For 9 boron-doped crystals, the maximum atomic spin moment and maximum gap near the Fermi level were calculated with PBE using CP2K. The results are given in the table below. The geometries used here were taken from earlier relaxations with PBEsol.

```
crystal	crystal structure	defect	max. spin moment of an atom (μB)	max. gap near the Fermi level (eV)
ZrHfSi2O8	I-4m2	B-doped, cell of 36 atoms	0.24	4.44
Na2PdC2	P-3m1	B-doped, −2% biaxial strain in the (0001) plane, cell of 30 atoms	0.30	0.36
Hf2Si3C5	P3m1	B-doped, cell of 30 atoms	0.31	0.82
Si2GeN4	Cc	B-doped, cell of 28 atoms	0.14	3.41
HfSi2SnO8	I-4m2	B-doped, cell of 36 atoms	0.25	2.37
HfSiO4	P2_1	B-doped, cell of 24 atoms	0.45	4.09
Si5GeN8	I-4	B-doped, cell of 28 atoms	0.13	3.63
SiCO4	P1	B-doped, cell of 24 atoms	0.27	6.57
Ge2SiN4	I-42d	B-doped, cell of 28 atoms	0.13	2.62
```

Within this table, the maximum gap near the Fermi level could not be predicted from the maximum atomic spin moment.